The table lists the mean nearest-neighbour distance and surface energy of 12 films with (11-20) faces, calculated with MACE-MPA-0 in MACE.

```
crystal            crystal structure    film  mean nearest-neighbour distance (Å)  surface energy (J/m²)
ZrTa2C3(11-20)                 P-3m1   9.6 Å                               2.1746                   2.88
TiCrCN(11-20)                    R3m   5.9 Å                               1.9299                   2.33
LiAlO2(11-20)                   R-3m   4.2 Å                               1.8680                   2.08
AlInO3(11-20)                    R3m  11.5 Å                               1.9123                   1.10
Zn3CdO4(11-20)                  P3m1   5.0 Å                               1.9595                   0.79
Si3Ge2SnC2(11-20)               P3m1   7.2 Å                               2.0909                   0.70
Al4GaAs5(11-20)                  R3m   6.1 Å                               2.4436                   0.64
BeGeAs2(11-20)                   R3m   5.7 Å                               2.3037                   0.63
LiGaGe(11-20)                 P6_3mc   4.2 Å                               2.6018                   0.62
Ga2SbP(11-20)                   P3m1   8.1 Å                               2.4345                   0.36
Zn2SeS(11-20)                    R3m   3.9 Å                               2.3137                   0.26
MgCd2Te3(11-20)                 P3m1   7.0 Å                               2.7961                   0.22
```

Of all entries, ZrTa2C3(11-20) has the highest surface energy, at 2.88 J/m², and MgCd2Te3(11-20) the lowest, at 0.22 J/m². The mean nearest-neighbour distance and the surface energy largely run in opposite directions: the higher the surface energy, the smaller the mean nearest-neighbour distance in most cases. An exception to this tendency is ZrTa2C3(11-20): its surface energy is higher than that of AlInO3(11-20) (2.88 J/m² against 1.10 J/m²), yet its mean nearest-neighbour distance is larger (2.1746 Å against 1.9123 Å).